Effective hole mass and effective electron mass of crystals that contain sulfur

The effective hole mass and effective electron mass of 6 crystals that contain sulfur were calculated with Elk 10.4.9 at the LDA level and are collected in the table. Relaxation of the structures had been done with rev-vdW-DF2 ahead of these runs. The mean atomic mass is not a calculated result but follows from the formula.

\begin{tabular}{lrrr}
\hline
crystal & hole mass (mₑ) & mean atomic mass (u) & electron mass (mₑ) \\
\hline
ZrS2 (CdI2 type) & 0.685 & 51.8 & 0.6 \\
Ge2SeS (Pmn2\_1) & 0.307 & 64.1 & 0.3 \\
GeS (Pnma) & 0.520 & 52.3 & 0.3 \\
Ge2SeS (Pmc2\_1) & 0.433 & 64.1 & 0.2 \\
Sn2SeS (Pmc2\_1) & 0.328 & 87.1 & 0.2 \\
Pb2SeS (Amm2) & 0.218 & 131.4 & 0.1 \\
\hline
\end{tabular}

Crystals with a larger effective electron mass tend to have a lower mean atomic mass. The effective electron mass ranges from 0.1 mₑ for Pb2SeS to 0.6 mₑ for ZrS2.